The table holds minimum optical phonon frequency, volume per atom and density for 18 crystals that contain ruthenium. The values come from PET-OMat-S calculations run in UPET. The mean atomic mass column follows directly from each formula.

| crystal | structure | min. optical phonon at Γ (cm⁻¹) | mean atomic mass (u) | volume per atom (Å³) | density (g/cm³) |
|---|---|---|---|---|---|
| IrRuWMo | Pmmm | 99.3 | 143 | 14.994 | 15.9 |
| MnAl2Pt4Ru | R-3m | 47.2 | 124 | 15.012 | 13.7 |
| RuTe2 | Pnnm | 99.5 | 119 | 23.410 | 8.4 |
| TaNbRu6 | P4/mmm | 101.0 | 110 | 14.812 | 12.3 |
| TaAlRhRu | P4mm | 117.7 | 103 | 14.837 | 11.5 |
| TaCoNiRu | F-43m | 147.8 | 100 | 13.646 | 12.2 |
| RuPbP2 | R3m | 41.5 | 93 | 23.188 | 6.6 |
| CuRu3 | P-6m2 | 107.4 | 92 | 13.527 | 11.3 |
| Mn3Ru3Sn2 | P4mm | 85.4 | 88 | 15.224 | 9.6 |
| CrInCuRu | P4mm | 138.2 | 83 | 15.387 | 8.9 |
| NiCuRu | Fmm2 | -119.6 | 74 | 12.532 | 9.9 |
| HfRu2N3 | P-3m1 | -137.4 | 70 | 10.299 | 11.4 |
| Hf2TiRuN4 | Pmmm | -176.6 | 70 | 10.807 | 10.8 |
| PdRuSi2 | Pmn2_1 | 107.8 | 66 | 14.195 | 7.7 |
| Ba2TaRuO6 | Fm-3m | 118.1 | 65 | 13.669 | 7.9 |
| Co3Ni3Ru | R3m | 65.9 | 65 | 11.398 | 9.4 |
| Al6Co3PtRu2 | P4/mmm | 62.1 | 61 | 12.836 | 7.9 |
| ScRu2BiO6 | P4/mmm | -245.4 | 55 | 12.239 | 7.5 |

Mean atomic mass and volume per atom tend to rise together in this table. TaNbRu6 goes against this: its mean atomic mass is higher than that of CrInCuRu (110 u against 83 u), yet its volume per atom is smaller (14.812 Å³ against 15.387 Å³). The largest volume per atom in the table belongs to RuTe2 (23.410 Å³), the smallest to HfRu2N3 (10.299 Å³). The mean atomic mass hardly separates RuPbP2 (93 u) from CuRu3 (92 u). Their volume per atom does: 23.188 Å³ against 13.527 Å³. Negative entries in the phonon table denote imaginary frequencies. An imaginary frequency shows that the structure is not stable in this form.